For 14 films that contain copper we calculated the work function and net spin moment per atom with r2SCAN in VASP, and the table collects the results. The crystal structures were relaxed beforehand with PBEsol, and these calculations start from those structures.

```
crystal          crystal structure                     film  work function (eV)  net moment per atom (μB)
Co2Ni2CuPt(001)                  –  10 Å, Cu at the surface                 4.7                     0.933
NiCu3(11-20)                  R-3m                    5.0 Å                 4.3                     0.132
CoCuPt(11-20)                 P3m1                    5.3 Å                 4.7                     0.755
AlCoCu(110)           half-Heusler                    7.7 Å                 4.3                     0.556
CoCu4(100)                       –   7 Å, Cu at the surface                 4.7                     0.380
CoNiCu(11-20)                 P3m1                    3.7 Å                 4.3                     0.917
CrCuS2(11-20)                  R3m                    5.2 Å                 5.2                     0.750
Co2NiCu2(001)                 Immm                   18.6 Å                 4.2                     0.847
NiCu2(100)                    Immm                    3.7 Å                 4.4                     0.205
NiCu(11-20)                   R-3m                    6.2 Å                 4.4                     0.325
MnAl2Cu(110)                P4/mmm                    4.0 Å                 4.4                     0.888
Ni2Cu3(110)                 I4/mmm                    5.3 Å                 4.8                     0.193
CoNi2Cu2Rh(100)                  –  12 Å, Rh at the surface                 5.4                     0.594
CoNiCu2(110)                  Pmmm                    4.1 Å                 4.9                     0.645
```

- Sorting by net spin moment per atom tells you little about the work function. The two don't follow each other in any obvious way in this set.
- Averaged over the 8 crystals that contain cobalt, the net spin moment per atom is 0.703 μB. Over the remaining crystals it is 0.415 μB.
- The net spin moment per atom is largest for Co2Ni2CuPt(001) (0.933 μB) and smallest for NiCu3(11-20) (0.132 μB).